# Calculated density and lattice parameter a of crystals of space group P6_3/mmc that contain tin

We calculated the density and lattice parameter a of 6 crystals of space group P6_3/mmc that contain tin with r2SCAN+rVV10, using VASP, and collected the results in the table below. The mean atomic mass is set by the formula alone, not by the calculations.

| crystal | density (g/cm³) | mean atomic mass (u) | a (Å) |
|---|---|---|---|
| SnS2 | 4.46 | 60.94 | 3.57 |
| SnC | 5.26 | 65.36 | 3.57 |
| Sn | 5.66 | 118.71 | 4.61 |
| SnSe2 | 6.14 | 92.22 | 3.81 |
| LiAuSn | 9.36 | 107.54 | 4.67 |
| CdAuSn | 10.94 | 142.70 | 5.10 |

- The density mostly goes up with the lattice parameter a.
- Sn and SnSe2 go against this. Sn has the larger lattice parameter a (4.61 Å against 3.81 Å), yet its density is lower (5.66 g/cm³ against 6.14 g/cm³).
- Sn and LiAuSn have nearly the same lattice parameter a (4.61 Å and 4.67 Å) but clearly different density (5.66 g/cm³ and 9.36 g/cm³).